The band gaps of 7 crystals that contain barium in this table come from PBEsol calculations in SIESTA. The mean atomic mass follows directly from the composition and was not calculated. Measured band gaps are usually larger than those calculated with PBEsol.

```
crystal    structure  mean atomic mass (u)  band gap (eV)
Ba2HfTiO6       P4mm                 59.70           2.40
BaZnPF        P4/nmm                 63.17           0.47
Ba2NbAlO6     P4/mmm                 49.05           0.23
BaGaGeH         P3m1                 70.17           0.15
Ba2RuPbO6     P4/mmm                 67.89           0.00
BaMnPF        P4/nmm                 60.56           0.00
Ba2ZrNbO6     P4/mmm                 55.48           0.00
```

Sorting by the band gap leaves the mean atomic mass without a clear pattern.